### Crystals that contain nickel and their degree of spin polarisation near the Fermi level and Fermi velocity

Here we have 15 crystals that contain nickel, and for each of them the degree of spin polarisation near the Fermi level and Fermi velocity as calculated with PBE. The calculations were run in GPAW 26.7.0. The structures used here were not relaxed with the same method. They had been relaxed earlier with PBEsol.

| crystal | structure | degree of spin polarisation (%) | mean Fermi velocity (×10⁵ m/s) |
|---|---|---|---|
| MnNiPdPt | Pmmm | 7 | 3.264 |
| MnFeNi2 | I-4m2 | 16 | 2.442 |
| Co2NiRu | P3m1 | 28 | 2.833 |
| CrNiTe2 | P-3m1 | 36 | 3.918 |
| GaNi3 | Cu3Au type | 40 | 2.415 |
| NiPd2Pt | Pmm2 | 45 | 2.521 |
| FeNiPt2 | P4/mmm | 54 | 3.544 |
| NiCu | P4/nmm | 55 | 2.692 |
| FeNi2Pt | Pmmm | 56 | 2.771 |
| Ni3Pd | Fm-3m | 57 | 2.525 |
| CoNiPdPt | Pmmm | 68 | 2.874 |
| Co2NiCu | I4/mmm | 71 | 2.716 |
| NiPd | P-3m1 | 74 | 2.058 |
| Ni2Pt | P-3m1 | 75 | 2.937 |
| NiPd | R-3m | 76 | 2.973 |

The degree of spin polarisation near the Fermi level spans from 7 % for MnNiPdPt up to 76 % for NiPd (R-3m). In this set, the Fermi velocity does not follow the degree of spin polarisation near the Fermi level in any recognisable way. Compare NiPd (P-3m1) with Ni2Pt. The degree of spin polarisation near the Fermi level is almost equal (74 % against 75 %), while the Fermi velocity is 2.058 ×10⁵ m/s for the one and 2.937 ×10⁵ m/s for the other.